### Copper interstitials: calculated maximum shift of a host atom and defect formation energy

Using SevenNet-0 as implemented in SevenNet, we computed the maximum shift of a host atom and defect formation energy of 12 copper interstitials. The table below summarizes these values.

```
crystal     crystal structure                             defect  max. shift of a host atom (Å)  defect formation energy (eV)
TiC               zinc blende  Cu interstitial, cell of 55 atoms                           0.13                        −0.427
Ce2O3                   P-3m1  Cu interstitial, cell of 31 atoms                           0.11                         3.833
Cu                        fcc  Cu interstitial, cell of 28 atoms                           0.32                         4.002
Ga2AsN                    R3m  Cu interstitial, cell of 29 atoms                           0.79                         0.263
FePI                   Pmn2_1  Cu interstitial, cell of 25 atoms                           0.23                         1.069
MgMnS2                     Cm  Cu interstitial, cell of 33 atoms                           1.09                         0.965
ZnSe                 wurtzite  Cu interstitial, cell of 37 atoms                           0.11                         1.193
Sn                    diamond  Cu interstitial, cell of 33 atoms                           0.07                         0.836
Cd3Hg2SeS4                R3m  Cu interstitial, cell of 31 atoms                           1.06                         0.503
AlGa3In4N8                 Cm  Cu interstitial, cell of 33 atoms                           0.70                         2.691
SiO2                   Pna2_1  Cu interstitial, cell of 25 atoms                           0.16                         3.277
InAlN2                   P3m1  Cu interstitial, cell of 37 atoms                           0.10                         3.163
```

The maximum shift of a host atom does not follow the defect formation energy in any evident way across this set. The defect energies are for neutral defects, where atoms are exchanged with the pure elements.